## Calculated mean nearest-neighbour distance and density of crystals that contain titanium

Using SIESTA 5.4.2 with WC, we computed the mean nearest-neighbour distance and density of 6 crystals that contain titanium, and the table reports the results. Only the mean atomic mass is not a computed quantity here, as it is determined by the formula.

```
crystal    structure  mean nearest-neighbour distance (Å)  mean atomic mass (u)  density (g/cm³)
TiO2        P6_3/mmc                                1.807                 26.62             1.82
BaSrTi2O6     P4/mmm                                2.119                 41.67             5.68
TiFe       CsCl type                                2.530                 51.86             6.91
Ba2HfTiO6      Fm-3m                                2.173                 59.70             7.36
TiTa5C6         Cmmm                                2.196                 85.39            13.06
TiPtSi          Pnma                                2.469                 90.34            10.24
```

The mean atomic mass and the mean nearest-neighbour distance broadly rise together: a higher mean atomic mass usually goes with a larger mean nearest-neighbour distance. TiTa5C6 runs against this trend. Its mean atomic mass is higher than that of TiFe (85.39 u against 51.86 u), yet its mean nearest-neighbour distance is smaller (2.196 Å against 2.530 Å). Among these crystals, TiFe has the largest mean nearest-neighbour distance, 2.530 Å, and TiO2 the smallest, 1.807 Å.